Calculated mean nearest-neighbour distance, density and formation energy for crystals that contain nickel

For each of 11 crystals that contain nickel, the mean nearest-neighbour distance, density and formation energy were calculated with PBE in VASP and entered in the table below.

| crystal | structure | mean nearest-neighbour distance (Å) | density (g/cm³) | formation energy (eV/atom) |
|---|---|---|---|---|
| Co2NiRuSi8 | P2/m | 2.33 | 5.15 | −0.40 |
| Al4NiCu2Pt | Pmmm | 2.57 | 7.57 | −0.51 |
| Ni4Mo | I4/m | 2.54 | 9.40 | −0.09 |
| CoNi2Cu | F-43m | 2.44 | 8.86 | 0.14 |
| Al3Ni2Ru | P-3m1 | 2.53 | 6.56 | −0.66 |
| LiScNi2O4 | P4/mmm | 1.99 | 4.81 | −1.72 |
| Ni5Cu | Cm | 2.48 | 8.92 | 0.04 |
| NbNi6Mo | Pmm2 | 2.51 | 9.26 | −0.21 |
| MnFe2Co2Ni7 | Pmmm | 2.48 | 8.60 | −0.07 |
| Ti4Ni4SiGe3 | Pm | 2.44 | 6.72 | −0.72 |
| Co2Ni3Si10 | C2/m | 2.32 | 4.88 | −0.43 |

On the whole, the mean nearest-neighbour distance is larger where the density is higher. CoNi2Cu and Al3Ni2Ru do not fit the pattern. With 8.86 g/cm³, CoNi2Cu has a higher density than Al3Ni2Ru with 6.56 g/cm³, yet the mean nearest-neighbour distance of CoNi2Cu (2.44 Å) is smaller than that of Al3Ni2Ru (2.53 Å). No crystal in the table exceeds Al4NiCu2Pt in mean nearest-neighbour distance (2.57 Å), and none falls below LiScNi2O4 (1.99 Å).